The following table gathers 6 films with (11-20) faces, together with their net spin moment per atom, work function and surface energy as calculated at the PBEsol level in VASP.

| crystal | crystal structure | film | net moment per atom (μB) | work function (eV) | surface energy (J/m²) |
|---|---|---|---|---|---|
| EuGeN2(11-20) | P3m1 | 3.5 Å | 1.70 | 2.227 | 0.42 |
| MnFeTe2(11-20) | P-3m1 | 4.1 Å | 1.51 | 4.539 | 0.61 |
| CrSe(11-20) | NiAs type | 7.4 Å | 1.70 | 4.327 | 0.73 |
| FeCu(11-20) | R-3m | 8.7 Å | 1.32 | 4.357 | 2.25 |
| Ni(11-20) | hcp | 6.1 Å | 0.70 | 4.683 | 2.63 |
| FeMo2(11-20) | CdI2 type | 10.9 Å | 0.80 | 4.741 | 2.84 |

As for the surface energy, the two ends of the range are marked by FeMo2(11-20) with 2.84 J/m² and by EuGeN2(11-20) with 0.42 J/m². Crystals with a higher surface energy tend to have a smaller net spin moment per atom. Contrary to this tendency, CrSe(11-20) has a higher surface energy than MnFeTe2(11-20) (0.73 J/m² against 0.61 J/m²), while its net spin moment per atom is larger (1.70 μB against 1.51 μB).